### Crystals of three elements and their calculated effective electron mass and band gap

The table below lists the effective electron mass and band gap of 17 crystals of three elements, calculated with rSCAN in VASP 6.6.1. Prior to these calculations, the crystal structures were relaxed with PBEsol.

| crystal | electron mass (mₑ) | band gap (eV) |
|---|---|---|
| TiSiO4 (F-43m) | 3.97 | 4.54 |
| FeAsS (P2_1/c) | 2.85 | 0.88 |
| KCrO2 (C2/m) | 1.75 | 2.50 |
| CrIn2O6 (P-31m) | 1.34 | 0.51 |
| La5ScO9 (R3) | 1.09 | 4.23 |
| ZrHf3O8 (Pmm2) | 1.05 | 5.04 |
| CdCO3 (Pnma) | 0.61 | 2.89 |
| K4H3Br (Pm-3m) | 0.55 | 3.64 |
| Mg3SeO6 (R-3) | 0.54 | 3.07 |
| NbTlF8 (Amm2) | 0.50 | 2.27 |
| SnSiO4 (F-43m) | 0.50 | 3.68 |
| CsLiO (Cmcm) | 0.46 | 1.95 |
| CsAu2Br3 (Cmcm) | 0.41 | 1.69 |
| LuGa3O6 (Cm) | 0.29 | 2.92 |
| Mg2SeS (R3m) | 0.25 | 3.34 |
| SiSn3O8 (Immm) | 0.24 | 2.08 |
| Cd2SeS (R3m) | 0.12 | 1.16 |

For the crystals considered here, the effective electron mass and the band gap vary largely independently of each other. Of the crystals in the table, TiSiO4 has the largest effective electron mass (3.97 mₑ) and Cd2SeS the smallest (0.12 mₑ).